# On the minimum direct gaps of crystals of four elements

The following table contains the minimum direct gaps of 14 crystals of four elements. These values were obtained by calculation with PBE, run in FLEUR MaX-R8.1. Relaxation of the crystal structures had been carried out beforehand with LDA. Unlike the other columns, the mean atomic mass was taken from the formula rather than calculated.

```
crystal,structure,mean atomic mass (u),minimum direct gap (eV)
Hf2AgIrSn2,R3m,149.1,1.26
Cs2LiBiCl6,P4/mmm,69.4,1.37
Rb2LiBiCl6,P4/mmm,60.0,1.48
Al4GaInN6,P3m1,31.4,1.58
Sc2Al3GaN6,P3m1,27.1,1.90
BaSrTi2O6,Fm-3m,41.7,1.91
SrLi2GeS4,I-42m,37.8,2.08
BaSn2PbO6,P4/mmm,67.8,2.23
YAl4GaN6,P3m1,29.2,2.67
BaSrZr2O6,Fm-3m,50.3,3.37
CaZr2PbO6,Pmm2,52.6,3.38
Ba2ZrHfO6,Fm-3m,64.0,3.48
BaSrHf2O6,Fm-3m,67.8,3.83
La2YAlO6,R-3,49.0,4.34
```

Across these crystals, the mean atomic mass varied without any evident pattern with respect to the minimum direct gap. The minimum direct gap ranged from 1.26 eV for Hf2AgIrSn2 to 4.34 eV for La2YAlO6.

The series BaSrTi2O6 1.91 eV, BaSrZr2O6 3.37 eV, BaSrHf2O6 3.83 eV differed only in one element, taken from successive rows of the same group, and showed a rise in minimum direct gap at each step. Splitting the table gave a mean minimum direct gap of 3.22 eV for the 7 crystals that contain oxygen and of 1.76 eV for the others.